Density and lattice parameter a in a set of crystals of space group F-43m that contain tellurium

The density and lattice parameter a tabulated here were calculated for 10 crystals of space group F-43m that contain tellurium. The calculations used PET-OMat-S and were run in UPET. The column for mean atomic mass follows from each formula alone and is independent of the calculations.

```
crystal,density (g/cm³),mean atomic mass (u),a (Å)
ReTeS,8.79,115.29,10.15
RbSrLaTeO6,5.55,53.56,8.62
Mg4TeO7,3.43,28.07,8.68
GaMo4Te8,7.40,113.41,10.98
TaTeS,7.59,113.54,10.60
Ta4InTe4Se4,7.91,128.07,11.18
Co5CuTe8,7.59,98.50,10.65
Be4TeO7,4.07,22.97,7.66
NbTeS,5.61,84.19,10.61
BaSrMgTeO6,5.84,47.28,8.13
```

The largest lattice parameter a in the table belongs to Ta4InTe4Se4 (11.18 Å). The smallest lattice parameter a belongs to Be4TeO7 (7.66 Å). The lattice parameter a and the mean atomic mass broadly rise together: entries whose lattice parameter a is larger mostly have a mean atomic mass that is higher too. An exception is Co5CuTe8 compared with ReTeS: although the lattice parameter a of Co5CuTe8 is larger (10.65 Å against 10.15 Å), its mean atomic mass is lower (98.50 u against 115.29 u). The 4 crystals that contain oxygen have a mean lattice parameter a of 8.27 Å, against 10.70 Å for the rest.